# Elastic constant C12 and elastic constant C11 of crystals of space group P6_3/mmc

Calculations with LDA in CP2K 2026.2 supply the elastic constant C12 and elastic constant C11 of 10 crystals of space group P6_3/mmc, which the following table sets side by side.

| crystal | C12 (GPa) | C11 (GPa) |
|---|---|---|
| CsHgSb | 35 | 65.8 |
| TlBiS2 | 39 | 81.2 |
| KHgSb | 38 | 89.5 |
| InTlS2 | 43 | 96.8 |
| AlInS3 | 87 | 126.5 |
| MoTe2 | 37 | 137.2 |
| MoSe2 | 45 | 191.9 |
| YCuO2 | 76 | 204.1 |
| MoS2 | 64 | 252.0 |
| C | 106 | 1261.0 |

Between CsHgSb, at 65.8 GPa, and C, at 1261.0 GPa, lie the elastic constants C11 of all the other crystals. Where the elastic constant C11 is higher, the elastic constant C12 tends to be higher too. Compare MoTe2 with TlBiS2. The elastic constant C11 is higher for MoTe2, 137.2 GPa against 81.2 GPa, and still the elastic constant C12 of MoTe2 is lower: 37 GPa against 39 GPa. Compare MoSe2 with AlInS3 and the rule fails again. The elastic constant C11 is higher for MoSe2, 191.9 GPa rather than 126.5 GPa. The elastic constant C12, however, is lower for MoSe2: 45 GPa, where AlInS3 has 87 GPa. In the series MoS2 252.0 GPa, MoSe2 191.9 GPa, MoTe2 137.2 GPa, only one element changes, moving down a group of the periodic table, and the elastic constant C11 falls at every step.